For this table we took 8 crystals of three elements and ran TPSS calculations in VASP to get their densities of states near the Fermi level. We did not relax the structures in these runs. That had been done beforehand with r2SCAN. The mean atomic mass was simply worked out from each formula and was not part of the calculated results.

<table>
<tr><th>crystal</th><th>structure</th><th>mean atomic mass (u)</th><th>DOS within 0.2 eV of the Fermi level (states/eV per atom)</th></tr>
<tr><td>Mn3AlC</td><td>Pm-3m</td><td>40.8</td><td>1.024</td></tr>
<tr><td>ZrMoS4</td><td>Cmmm</td><td>52.6</td><td>0.772</td></tr>
<tr><td>Ti2SiGe</td><td>Pmmm</td><td>49.1</td><td>0.589</td></tr>
<tr><td>Ta2NbSi6</td><td>C222</td><td>69.3</td><td>0.358</td></tr>
<tr><td>NiCu5Sn2</td><td>Pmm2</td><td>76.7</td><td>0.341</td></tr>
<tr><td>Nb2MoSi6</td><td>C222</td><td>50.0</td><td>0.324</td></tr>
<tr><td>HfTiTe4</td><td>Cmmm</td><td>122.8</td><td>0.279</td></tr>
<tr><td>RbHgBr3</td><td>cubic perovskite</td><td>105.2</td><td>0.164</td></tr>
</table>

There was a rough trend the other way round: a higher mean atomic mass tended to come with a lower density of states near the Fermi level. One exception was Ta2NbSi6 against Nb2MoSi6. Ta2NbSi6 had the higher mean atomic mass (69.3 u against 50.0 u), yet its density of states near the Fermi level was higher, 0.358 states/eV per atom against 0.324 states/eV per atom.